## Table of crystals of space group Cm with volume per atom and density

The following table holds volume per atom and density of 12 crystals of space group Cm, as computed with PET-OMat-S in UPET.

```
crystal	volume per atom (Å³)	density (g/cm³)
Co4NiCu5	11.348	9.0
TaCrN2	11.357	9.5
Rh5Mo	14.278	11.8
TaW4Si7Ge3	14.377	10.2
Y2GeSnO7	15.325	4.7
Nb3W4	16.959	14.2
TaNbAs2P2	17.327	7.8
CaMnSeS	21.691	3.9
In8SbP7	27.578	4.7
ZnCd3Te2Se2	31.224	5.4
MgZn2CdTe4	32.385	5.0
Mg4Te3Se	32.500	3.6
```

We see a general tendency for a larger volume per atom to go with a lower density. Compare Nb3W4 with Co4NiCu5: the volume per atom of Nb3W4 is larger (16.959 Å³ against 11.348 Å³), and still its density is higher, at 14.2 g/cm³ against 9.0 g/cm³. The comparison of Nb3W4 and Co4NiCu5 follows from the atomic masses. The atoms of Nb3W4 average 145 u, those of Co4NiCu5 only 61 u. With density given by mean atomic mass over volume per atom, Nb3W4 ends up denser even though its volume per atom is larger. For the volume per atom, Mg4Te3Se leads the table with 32.500 Å³, and Co4NiCu5 comes last with 11.348 Å³.